## Minimum direct gaps of crystals of space group R3m

Below are 19 crystals of space group R3m. The columns give their minimum direct gaps. These values come from LAK calculations in VASP 6.6.1. Before these calculations, the structures had been relaxed with rev-vdW-DF2. The mean atomic mass does not come from the calculations. The formula fixes it.

| crystal | mean atomic mass (u) | minimum direct gap (eV) |
|---|---|---|
| SnPb4Te4Se | 153.7 | 0.960 |
| GeBi2Te3Se | 136.1 | 0.460 |
| GeBiSbTe4 | 130.5 | 0.244 |
| GeBi2Te2Se2 | 129.1 | 0.924 |
| SnPbTeS | 121.4 | 0.591 |
| MoTe2 | 117.0 | 1.233 |
| GeBi2Se4 | 115.2 | 0.448 |
| WSe2 | 113.9 | 1.803 |
| ScSnSbTe4 | 113.7 | 0.368 |
| GeSb2Te3Se | 111.1 | 0.274 |
| Ge4SnTe4Se | 99.9 | 0.643 |
| GeSb2Te2S2 | 90.8 | 0.278 |
| GeSnTeS | 87.8 | 0.562 |
| BaSnPCl | 80.6 | 1.467 |
| CuBiNCl | 80.5 | 0.807 |
| CuBiNF | 76.4 | 0.170 |
| CuBiHN | 71.9 | 0.514 |
| Zn3GeO4 | 41.6 | 1.431 |
| BN | 12.4 | 5.497 |

The largest minimum direct gap belongs to BN, with 5.497 eV. The smallest belongs to CuBiNF, with 0.170 eV. There is no clear trend of the mean atomic mass with the minimum direct gap in this table.